We calculated the lattice parameter c, volume per atom and lattice parameter b of 13 crystals of space group C222 that contain oxygen with CHGNet 0.3.0, using the chgnet package, and collect the values below.

```
crystal    c (Å)  volume per atom (Å³)  b (Å)
TiV3O8      5.35                 11.56   9.67
ZrHfSi2O8   5.30                 11.60   9.91
Ti3VO8      5.37                 11.68   9.71
Ti3NbO8     5.47                 12.20   9.79
HfTiV2O8    5.41                 12.25  10.05
HfTi3O8     5.46                 12.34   9.94
ZrHfTa2O8   5.68                 13.90  10.33
ZrHfMo2O8   5.64                 14.12  10.64
TiSi2O6     5.89                 16.06   9.49
Si2SnO6     5.96                 16.88   9.77
ZrSi2O6     6.09                 17.59   9.99
Ti2GeO6     6.24                 19.26   9.72
Hf2GeO6     6.47                 21.93  10.06
```

Of all entries, Hf2GeO6 has the largest volume per atom, 21.93 Å³, and TiV3O8 the smallest, 11.56 Å³. In most pairs of crystals, the one with the larger lattice parameter c also has the larger volume per atom. Compare TiV3O8 and ZrHfSi2O8: the lattice parameter c is 5.35 Å for TiV3O8 and 5.30 Å for ZrHfSi2O8, while the volume per atom is 11.56 Å³ and 11.60 Å³. Against the tendency, the volume per atom of TiV3O8 is smaller. The 3 crystals that contain vanadium have a mean volume per atom of 11.83 Å³, the others one of 15.59 Å³.